The table below lists the gap between filled and empty levels, change in volume per atom and distance to the site's neighbours of 8 point defects in crystals that contain tungsten, as calculated with PBEsol in the unnamed code.

<table>
<tr><th>crystal</th><th>crystal structure</th><th>defect</th><th>gap between filled and empty levels (eV)</th><th>change in volume (%)</th><th>mean distance to neighbours (Å)</th></tr>
<tr><td>BaWO4</td><td>I4_1/a</td><td>Rb-doped, cell of 24 atoms</td><td>0.00</td><td>1.70</td><td>2.8361</td></tr>
<tr><td>WSi2</td><td>P6_222</td><td>P-doped, cell of 27 atoms</td><td>0.00</td><td>0.13</td><td>2.6122</td></tr>
<tr><td>ZnWO4</td><td>P2/c</td><td>P-doped, cell of 24 atoms</td><td>0.51</td><td>11.22</td><td>2.2396</td></tr>
<tr><td>WSnO5</td><td>Cm</td><td>Hf-doped, cell of 42 atoms</td><td>2.10</td><td>0.07</td><td>2.0496</td></tr>
<tr><td>WMoO6</td><td>P4cc</td><td>F-doped, cell of 32 atoms</td><td>0.00</td><td>2.02</td><td>1.9951</td></tr>
<tr><td>GaCuW2O8</td><td>P2</td><td>3.12% N</td><td>0.00</td><td>0.09</td><td>1.9121</td></tr>
<tr><td>Zr2WMoO10</td><td>Cm</td><td>5% N</td><td>0.49</td><td>0.68</td><td>1.8274</td></tr>
<tr><td>MgWO4</td><td>P2/c</td><td>P-doped, cell of 24 atoms</td><td>0.34</td><td>11.03</td><td>1.7442</td></tr>
</table>

Sorting the crystals by gap between filled and empty levels gives no recognizable order in the distance to the site's neighbours.